Point defects in crystals that contain phosphorus: maximum gap near the Fermi level and maximum atomic spin moment

Below are 8 point defects in crystals that contain phosphorus. For each, the maximum gap near the Fermi level and maximum atomic spin moment are given. The values come from HSEsol calculations in VASP. A relaxation with PBE preceded these calculations.

| crystal | crystal structure | defect | max. gap near the Fermi level (eV) | max. spin moment of an atom (μB) |
|---|---|---|---|---|
| AlP | zinc blende | Al-on-P antisite, cell of 32 atoms | 0.42 | 0.185 |
| InP | wurtzite | In vacancy, cell of 35 atoms | 0.59 | 0.263 |
| AlInAsP | R3m | In vacancy, cell of 27 atoms | 0.59 | 0.108 |
| LiP5 | Pna2_1 | P vacancy (site 1 of 5), cell of 23 atoms | 0.83 | 0.285 |
| Y3ZnTlP4 | P-43m | Pb-doped, cell of 36 atoms | 0.97 | 0.052 |
| NbPO5 | P4/nmm | Nb vacancy, cell of 27 atoms | 2.00 | 1.495 |
| ScPO4 | I4_1/amd | Si-doped, cell of 36 atoms | 5.71 | 0.197 |
| BPO4 | I-4 | Ge-doped, cell of 30 atoms | 6.98 | 0.194 |

The largest maximum gap near the Fermi level belongs to Ge-doped BPO4, at 6.98 eV. The smallest maximum gap near the Fermi level belongs to the Al-on-P antisite in AlP, at 0.42 eV. There is no clear link between the maximum gap near the Fermi level and the maximum atomic spin moment in these data. For the 3 crystals that contain oxygen, the maximum gap near the Fermi level averages 4.90 eV. The remaining crystals average 0.68 eV.